I have now computed effective electron mass and band gap for 13 crystals that contain cadmium with PBE, running GPAW 26.7.0, and the results are collected in the following table. Unlike the other columns, the mean atomic mass needs no calculation beyond the formula.

| crystal | structure | mean atomic mass (u) | electron mass (mₑ) | band gap (eV) |
|---|---|---|---|---|
| TaCd2BiO6 | R-3 | 71 | 0.44 | 1.96 |
| Mg4ZnCd3Se3S5 | Cm | 56 | 0.18 | 1.71 |
| Li2CdSiTe4 | I-4 | 83 | 0.61 | 1.66 |
| Mg3Cd3TeS5 | P31m | 58 | 0.18 | 1.65 |
| MgZnCd2Te4 | Aem2 | 103 | 0.09 | 1.07 |
| MgZnCd2Te3Se | Pmm2 | 97 | 0.09 | 0.86 |
| CaZnCdTe3 | P3m1 | 100 | 0.10 | 0.86 |
| MgCd5Se3S3 | P3m1 | 77 | 0.11 | 0.84 |
| Cd4SiSnO8 | F-43m | 52 | 0.18 | 0.44 |
| Cd6Te5S | Cm | 112 | 0.06 | 0.43 |
| Zn2CdHgTe4 | P-42m | 119 | 0.03 | 0.35 |
| In2Cd3GeO8 | Cm | 55 | 0.13 | 0.34 |
| Cd6Te3Se2S | Cm | 104 | 0.05 | 0.30 |

I see a general tendency for a higher mean atomic mass to go with a smaller effective electron mass. The trend does not hold for Li2CdSiTe4 and In2Cd3GeO8. Although the mean atomic mass of Li2CdSiTe4 is higher (83 u compared with 55 u), its effective electron mass of 0.61 mₑ is larger than the 0.13 mₑ of In2Cd3GeO8. I find the largest effective electron mass for Li2CdSiTe4, at 0.61 mₑ, and the smallest effective electron mass for Zn2CdHgTe4, at 0.03 mₑ.